### Table of net spin moments per atom for crystals that contain ruthenium

This table gives net spin moments per atom for 11 crystals that contain ruthenium. They were computed in SIESTA at the AM05 level. All calculations use crystal structures relaxed previously with PBEsol. The mean atomic mass is not a calculated result but follows from the formula.

```
crystal             net moment per atom (μB)  mean atomic mass (u)
MnPd2Pt2Ru3 (Pmmm)                      0.15                   120
AgRu (WC type)                          0.00                   104
MnNi5PtRu (Immm)                        0.91                    81
CoPtRu6Si8 (Pm)                         0.03                    68
FeCo3Ni6Ru2 (Cm)                        0.81                    66
MnCo2Ni4Ru (Pmm2)                       0.81                    64
Fe2Co3Ni6Ru (Cm)                        0.97                    62
Sr2RuBiO6 (Fm-3m)                       0.30                    58
Nb3Ru3CN5 (P4mm)                        0.00                    55
BaSrRu2O6 (Imm2)                        0.23                    52
SrRuO3 (I4/mcm)                         0.26                    47
```

Within this table, the mean atomic mass does not follow the net spin moment per atom in any clear way. Splitting the table gives a mean net spin moment per atom of 0.88 μB for the 4 crystals that contain nickel and 0.14 μB for all others.

These results do not establish that every listed crystal can be synthesized. Some are known only from calculations.